Crystals that contain selenium: mean nearest-neighbour distance and density

Calculations with PBE+D3(BJ) in GPAW gave the mean nearest-neighbour distance and density of 14 crystals that contain selenium shown in the table.

| crystal | mean nearest-neighbour distance (Å) | density (g/cm³) |
|---|---|---|
| Zn2SeS (P6_3mc) | 2.36 | 4.791 |
| MoSeS (Pc) | 2.44 | 6.206 |
| VPtSe2S2 (P-3m1) | 2.44 | 6.976 |
| W3SnSe4S4 (Pmm2) | 2.48 | 7.684 |
| TeSe5 (P2) | 2.49 | 5.715 |
| W3SnSe5S3 (P3m1) | 2.52 | 8.037 |
| SiSe2 (P6_3/mmc) | 2.55 | 5.225 |
| Mo2Te2SeS (P3m1) | 2.58 | 7.364 |
| GeSnSe3S (P3m1) | 2.61 | 5.518 |
| Zr2Se3S (P-3m1) | 2.65 | 5.336 |
| Sn3Se4S2 (P3m1) | 2.67 | 5.559 |
| ZrTeSe (P3m1) | 2.75 | 6.279 |
| Y2Se3 (R-3m) | 2.79 | 5.034 |
| Bi4Te5Se (P2/m) | 3.07 | 7.857 |

No clear dependence of mean nearest-neighbour distance on density is apparent in these data. Mean nearest-neighbour distance: maximum 3.07 Å for Bi4Te5Se, minimum 2.36 Å for Zn2SeS.